Calculations with PBEsol, run in VASP 6.6.1, gave the change in volume per atom, density of states near the Fermi level and distance to the site's neighbours of 7 point defects in crystals that contain palladium, which are listed in the table.

```
crystal     crystal structure    defect  change in volume (%)  DOS within 0.4 eV of the Fermi level (states/eV per atom)  mean distance to neighbours (Å)
TiZn2Pd                P4/mmm    25% In                  6.10                                                       0.74                            2.883
CuPdP                   P-62m   16.7% S                  0.96                                                       0.41                            2.529
In2Cu3Pd3                Pmm2  16.7% Au                  2.39                                                       0.31                            2.737
NiPdSiGe                 Pmm2    25% Sn                  3.31                                                       0.30                            2.694
Ni3PdSi4                   Pm  12.5% In                  4.13                                                       0.29                            2.636
PdPt3Si3Ge                 Pm  16.7% Ga                  0.45                                                       0.23                            2.664
PdPt3Si4                 Amm2  8.33% Co                 -1.54                                                       0.14                            2.382
```

The change in volume per atom ranged from -1.54 % for PdPt3Si4 with 8.33% Co to 6.10 % for TiZn2Pd with 25% In, so these two crystals had the smallest and the largest change in volume per atom in the set. On the whole, the change in volume per atom was larger where the distance to the site's neighbours was larger, although the tendency was not strict. Against this tendency, In2Cu3Pd3 with 16.7% Au had a larger distance to the site's neighbours than Ni3PdSi4 with 12.5% In (2.737 Å against 2.636 Å) but a change in volume per atom that was smaller (2.39 % against 4.13 %).